Bulk modulus and transverse speed of sound across crystals of space group Cm

Using SevenNet and SevenNet-l3i5, the bulk modulus and transverse speed of sound were calculated for 10 crystals of space group Cm, as listed in the table below.

| crystal | bulk modulus (GPa) | transverse speed of sound (km/s) |
|---|---|---|
| Na6ZnAlSn | 17 | 1.4 |
| AlGa2InSbAs3 | 53 | 2.2 |
| Cu2GeSe3 | 56 | 1.7 |
| Cd2HgO3 | 82 | 1.4 |
| Hf2MnAs2 | 86 | 1.8 |
| MgZnSi2GeO8 | 96 | 3.8 |
| ZrSnPb2O6 | 110 | 2.6 |
| ZrHfPb2O6 | 119 | 2.5 |
| Sc3Zn2GaO8 | 153 | 3.6 |
| Fe3Co3Ni4Pd2 | 180 | 2.8 |

The 5 crystals that contain oxygen have a mean transverse speed of sound of 2.8 km/s, the others one of 2.0 km/s. In general, where the bulk modulus is higher, the transverse speed of sound is higher too, with some exceptions. Cd2HgO3 does not fit this tendency. Its bulk modulus is higher than that of AlGa2InSbAs3 (82 GPa against 53 GPa), yet its transverse speed of sound is lower (1.4 km/s against 2.2 km/s).